The table below collects the calculated minimum direct gap, ionisation energy and electron affinity of 7 single layers, obtained with r2SCAN+D3(BJ) in VASP 6.6.1. The structures used here had been relaxed beforehand with PBE+D3(BJ).

```
crystal,minimum direct gap (eV),ionisation energy (eV),electron affinity (eV)
Sb4Te3S3,1.062,5.3,4.5
Bi2Te3,1.498,5.6,4.2
As2Te3,1.009,4.9,4.1
MgI2,4.731,6.7,2.4
SnO,3.659,5.7,2.3
MgBr2,5.747,7.7,2.0
MgCl2,7.025,8.6,1.6
```

Of the crystals listed, MgCl2 has the largest minimum direct gap, 7.025 eV, and As2Te3 the smallest, 1.009 eV. Sorted by minimum direct gap, the crystals stand in exactly the same order as sorted by ionisation energy, without exception. For the 3 crystals that contain tellurium, the minimum direct gap averages 1.190 eV, whereas the other crystals average 5.290 eV.